This table records the calculated maximum shift of a host atom, outward shift of the neighbours, density of states near the Fermi level and defect formation energy for 6 point defects in crystals that contain caesium. All calculations were done with PBE in VASP.

```
crystal   crystal structure                                      defect  max. shift of a host atom (Å)  mean outward shift of neighbours (Å)  DOS within 0.4 eV of the Fermi level (states/eV per atom)  defect formation energy (eV)
Cs3Y3N2               P-62m                Cs vacancy, cell of 23 atoms                            0.5                                   0.2                                                       0.90                          -0.3
CsRb                 P4/mmm         Cs-on-Rb antisite, cell of 32 atoms                            0.1                                   0.0                                                       1.03                           0.0
CsFeSe2                Immm  Se vacancy (2-fold site), cell of 31 atoms                            0.5                                   0.3                                                       0.58                           1.8
CsBaSb4                  Pm         Cs-on-Ba antisite, cell of 36 atoms                            0.3                                   0.1                                                       0.40                           1.9
CsOs2O6               Fd-3m                Cs vacancy, cell of 35 atoms                            0.2                                   0.0                                                       0.66                           3.5
CsTeSeO6               Imma                Cs vacancy, cell of 35 atoms                            0.1                                   0.0                                                       0.10                           4.5
```

Crystals with a larger outward shift of the neighbours mostly had a larger maximum shift of a host atom as well. Defects carried no charge in these calculations. Their energies were referenced to the pure elements, which served as the source and sink of the exchanged atoms.